**Results for films that contain arsenic: surface energy and mean nearest-neighbour distance**

The table below holds the surface energy and mean nearest-neighbour distance of 14 films that contain arsenic. All values were calculated with MACE-MPA-0+D3(BJ) in MACE.

\begin{tabular}{lrrrr}
\hline
crystal & crystal structure & film & surface energy (J/m²) & mean nearest-neighbour distance (Å) \\
\hline
AsP(11-20) & R3m & 21.8 Å & 0.77 & 2.364 \\
GaAs(110) & zinc blende & 6.1 Å & 0.83 & 2.440 \\
Al3GaSbAs3(010) & Cm & 4.1 Å & 0.76 & 2.459 \\
Ta2As3P(010) & Cm & 6.7 Å & 2.15 & 2.505 \\
Al4SbAs3(010) & Cm & 8.2 Å & 0.81 & 2.459 \\
Al5As3P2(11-20) & R3m & 5.9 Å & 0.95 & 2.368 \\
In5AsP4(100) & I-4m2 & 4.2 Å & 0.66 & 2.516 \\
Al2SbAs(11-20) & P3m1 & 4.2 Å & 0.68 & 2.483 \\
GaIn2AsP2(010) & Imm2 & 12.3 Å & 0.85 & 2.449 \\
AlGaInAs3(11-20) & P3m1 & 6.2 Å & 0.76 & 2.469 \\
In2SbAs(11-20) & R3m & 6.8 Å & 0.60 & 2.675 \\
GaIn2As3(100) & I-4m2 & 4.2 Å & 0.62 & 2.532 \\
Al5GaAs4P2(010) & Cm & 6.0 Å & 0.99 & 2.358 \\
Ga5AsP4(010) & Cm & 5.9 Å & 0.97 & 2.336 \\
\hline
\end{tabular}

At the extremes of mean nearest-neighbour distance stand In2SbAs(11-20) with 2.675 Å and Ga5AsP4(010) with 2.336 Å. The mean nearest-neighbour distance and the surface energy tend to move in opposite directions across the table. An exception is Ta2As3P(010): its mean nearest-neighbour distance is larger than that of AsP(11-20) (2.505 Å against 2.364 Å), yet its surface energy is higher (2.15 J/m² against 0.77 J/m²). Although the mean nearest-neighbour distance of Ta2As3P(010) (2.505 Å) is close to that of In5AsP4(100) (2.516 Å), their surface energy differs clearly: 2.15 J/m² against 0.66 J/m².